## Crystals of space group I4/mmm, calculated densities of states near the Fermi level

The table holds densities of states near the Fermi level for 8 crystals of space group I4/mmm. The values come from MS2 calculations run in GPAW. All calculations use structures relaxed earlier with PBEsol. The formula alone determines the mean atomic mass given in the table.

| crystal | DOS within 0.2 eV of the Fermi level (states/eV per atom) | mean atomic mass (u) |
|---|---|---|
| Al3W | 0.659 | 66 |
| Zr2Cu | 0.564 | 82 |
| CaFe2As2 | 0.461 | 60 |
| BaPd2P2 | 0.392 | 82 |
| CaPd2P2 | 0.358 | 63 |
| TiGa3 | 0.340 | 64 |
| TaAl3 | 0.153 | 65 |
| NbGa3 | 0.138 | 76 |

Of all entries, Al3W has the highest density of states near the Fermi level, at 0.659 states/eV per atom, and NbGa3 the lowest, at 0.138 states/eV per atom. Here density of states near the Fermi level and mean atomic mass vary without a clear connection.